Defect formation energy, maximum shift of a host atom and outward shift of the neighbours of point defects in crystals that contain rhodium

What follows are calculated defect formation energy, maximum shift of a host atom and outward shift of the neighbours for 10 point defects in crystals that contain rhodium. I did the calculations in UPET at the PET-OMat-S level.

| crystal | crystal structure | defect | defect formation energy (eV) | max. shift of a host atom (Å) | mean outward shift of neighbours (Å) |
|---|---|---|---|---|---|
| Rh2As | antifluorite | Rh-on-As antisite, cell of 24 atoms | 4.3 | 0.03 | 0.03 |
| Al4RhIr | I4/mmm | Rh vacancy, cell of 23 atoms | 2.9 | 0.12 | 0.00 |
| Al5Rh4Ir | P4/m | Al vacancy (next to 8 Rh), cell of 29 atoms | 2.3 | 0.06 | 0.00 |
| YRh2 | cubic Laves | Rh vacancy, cell of 23 atoms | 2.2 | 0.02 | 0.00 |
| TiRh3 | Cu3Au type | Rh vacancy, cell of 31 atoms | 1.5 | 0.02 | −0.01 |
| Al4CoNiRh2 | P4/mmm | Al-on-Co antisite, cell of 32 atoms | 1.4 | 0.12 | 0.11 |
| Al8Cu3Rh | C2 | Al vacancy (site 4 of 4), cell of 35 atoms | 1.4 | 0.28 | −0.02 |
| CoRh | WC type | Rh-on-Co antisite, +2% biaxial strain in the (0001) plane, cell of 36 atoms | −0.1 | 0.04 | 0.03 |
| Li4ZnRh2Pb | R3m | Zn-on-Li antisite (site 4 of 4), cell of 32 atoms | −0.2 | 0.24 | −0.01 |
| Al2PtRh | P4/mmm | Rh-on-Pt antisite, −2.25% biaxial strain in the (001) plane, cell of 32 atoms | −0.2 | 0.03 | −0.02 |

I can't find any clear relation between maximum shift of a host atom and defect formation energy in this table.

I treated the defects as neutral and took the pure elements as the source and sink of exchanged atoms.